We calculated the densities of states near the Fermi level of 11 crystals that contain platinum. The method was PBE, and the program was SIESTA. The atomic positions and cells had been relaxed with PBEsol before these runs. Note one point about the mean atomic mass. It is taken from the formula, not calculated.

| crystal | structure | DOS within 0.2 eV of the Fermi level (states/eV per atom) | mean atomic mass (u) |
|---|---|---|---|
| Co2Ni5Pt | P4/mmm | 1.4 | 76 |
| Nb2FePt3 | R-3m | 1.2 | 138 |
| Nb3Pt | Pm-3n | 1.2 | 118 |
| MnNi6Pt | Fm-3m | 1.1 | 75 |
| Fe2Ni4PdPt | Pmmm | 0.7 | 81 |
| PtMo | Pmma | 0.7 | 146 |
| PdPtW | Imm2 | 0.6 | 162 |
| TiNi2PtSi4 | Pm | 0.5 | 59 |
| Cu3Pt2 | R-3m | 0.4 | 116 |
| Pt3Ge2 | Cmcm | 0.4 | 146 |
| Na2ZnPt | P4/mmm | 0.3 | 77 |

The density of states near the Fermi level is highest for Co2Ni5Pt (1.4 states/eV per atom) and lowest for Na2ZnPt (0.3 states/eV per atom). In this table, the mean atomic mass and the density of states near the Fermi level show no clear relation. Compare Co2Ni5Pt with Na2ZnPt. Their mean atomic mass is close, 76 u and 77 u. But the density of states near the Fermi level is 1.4 states/eV per atom for Co2Ni5Pt and 0.3 states/eV per atom for Na2ZnPt.